Shear modulus, elastic constant C12 and Poisson's ratio for a set of crystals that contain zirconium

This table holds 8 crystals that contain zirconium. For each one it gives the shear modulus, elastic constant C12 and Poisson's ratio, as calculated with PBEsol in the unnamed code.

| crystal | structure | shear modulus (GPa) | C12 (GPa) | Poisson's ratio |
|---|---|---|---|---|
| Zr6GeBi2 | P-62m | 54 | 93.50 | 0.2971 |
| Lu2Zr2O7 | Fd-3m | 92 | 107.14 | 0.2801 |
| ZrGe2O6 | P-31m | 118 | 163.75 | 0.2766 |
| Zr2AsN | P4/mmm | 90 | 157.93 | 0.2703 |
| Zr2TiNbN4 | P4/mmm | 167 | 135.02 | 0.2576 |
| ZrHf2TiN4 | P4mm | 168 | 226.86 | 0.2474 |
| ZrTiMo2N4 | P3m1 | 198 | 171.27 | 0.2377 |
| ZrHfTi2N4 | P4/mmm | 181 | 211.34 | 0.2346 |

Crystals with a higher Poisson's ratio mostly have a lower shear modulus. There are exceptions. Zr2AsN and Lu2Zr2O7 are a counterexample. With 0.2801 against 0.2703, Lu2Zr2O7 has the higher Poisson's ratio. But its shear modulus is higher: 92 GPa, against 90 GPa for Zr2AsN. The Poisson's ratio averages 0.2443 over the 4 crystals that contain titanium. Over the other crystals it averages 0.2810. The Poisson's ratio ranges from 0.2346 for ZrHfTi2N4 to 0.2971 for Zr6GeBi2.